Table of mean nearest-neighbour distance, electron affinity, ionisation energy and surface energy for films with (11-20) faces

Below are the mean nearest-neighbour distance, electron affinity, ionisation energy and surface energy of 9 films with (11-20) faces, all calculated with LDA using VASP 6.6.1.

| crystal | crystal structure | film | mean nearest-neighbour distance (Å) | electron affinity (eV) | ionisation energy (eV) | surface energy (J/m²) |
|---|---|---|---|---|---|---|
| Ga2InSbAs2(11-20) | P3m1 | 4.2 Å | 2.45 | 3.9 | 5.22 | 0.546 |
| Mg2SeS(11-20) | R3m | 18.2 Å | 2.43 | 3.6 | 6.39 | 0.622 |
| GaAlP2(11-20) | P3m1 | 5.7 Å | 2.31 | 4.8 | 5.89 | 1.003 |
| Al3BAs4(11-20) | R3m | 7.7 Å | 2.28 | 4.5 | 5.38 | 0.731 |
| GeSn2C(11-20) | R3m | 5.8 Å | 2.17 | 4.4 | 4.58 | 0.490 |
| LiBSe2(11-20) | P3m1 | 3.5 Å | 2.04 | 3.6 | 5.81 | -0.011 |
| LuScO3(11-20) | P3m1 | 5.1 Å | 2.00 | 1.9 | 4.52 | 1.861 |
| HfSiC2(11-20) | P3m1 | 10.0 Å | 1.90 | 2.7 | 4.07 | 1.594 |
| YAlO3(11-20) | P3m1 | 9.9 Å | 1.85 | 2.2 | 5.03 | 0.587 |

Where the electron affinity is larger, the mean nearest-neighbour distance is mostly larger too. Against this trend, GeSn2C(11-20) has a mean nearest-neighbour distance of 2.17 Å, which is smaller than the 2.43 Å of Mg2SeS(11-20), although its electron affinity of 4.4 eV is larger than the 3.6 eV of Mg2SeS(11-20). The electron affinity is largest for GaAlP2(11-20) (4.8 eV) and smallest for LuScO3(11-20) (1.9 eV).